Electron mean free path at 300 K, product of resistivity and mean free path and mean nearest-neighbour distance computed for a set of crystals that contain molybdenum

Computed values of the electron mean free path at 300 K, product of resistivity and mean free path and mean nearest-neighbour distance are given for 10 crystals that contain molybdenum. We used PBEsol within the unnamed code. The mean atomic mass follows from the composition. It is not an output of the calculations.

```
crystal    structure  electron mean free path at 300 K (nm)  resistivity × mean free path (×10⁻¹⁶ Ω m²)  mean nearest-neighbour distance (Å)  mean atomic mass (u)
TaNb2MoC2       P3m1                                      8                                       15.66                               2.1524                    81
MoC          WC type                                     23                                       16.10                               2.1806                    54
WMoC2           Imm2                                     23                                       19.66                               2.1843                    76
NbMoSi          Fmmm                                      3                                       10.49                               2.5575                    72
TiTaMo4         Cmmm                                     15                                        7.87                               2.6990                   102
TaWMo2          Cmm2                                     19                                        9.00                               2.7076                   139
TiNbRhMo       F-43m                                     11                                       13.64                               2.7100                    85
WMo           P4/nmm                                     14                                        7.60                               2.7184                   140
WMo            Fd-3m                                     14                                        7.54                               2.7218                   140
NbWMo2          P2/m                                     21                                        8.45                               2.7326                   117
```

We separate the 4 crystals that contain niobium from the rest. Their mean electron mean free path at 300 K is 11 nm, against 18 nm for the others. In this set, the product of resistivity and mean free path does not follow the electron mean free path at 300 K in any clear way.